Crystals that contain vanadium: degree of spin polarisation near the Fermi level and density

For 11 crystals that contain vanadium, we calculated the degree of spin polarisation near the Fermi level and density with PBEsol, using SIESTA 5.4.2. The results are collected in the table below.

| crystal | structure | degree of spin polarisation (%) | density (g/cm³) |
|---|---|---|---|
| Cs2NaVCl6 | Fm-3m | 100.00 | 3.4 |
| V6GaPb | Pm-3 | 22.15 | 8.4 |
| Sr2VO4 | I4/mmm | 83.43 | 5.3 |
| TiVO4 | I-4m2 | 90.53 | 4.1 |
| VGaSe4 | Cmmm | 50.61 | 5.4 |
| VCd2Ge | P4/mmm | 61.65 | 8.1 |
| VSnPbC | P3m1 | 39.83 | 7.8 |
| VRh2Sn | I4/mmm | 67.80 | 10.4 |
| TaVS5 | Amm2 | 29.91 | 4.0 |
| Ti3VS6 | R-3 | 14.53 | 3.9 |
| VCrO4 | Cmmm | 95.62 | 4.9 |

We see no clear connection between the density and the degree of spin polarisation near the Fermi level among these crystals.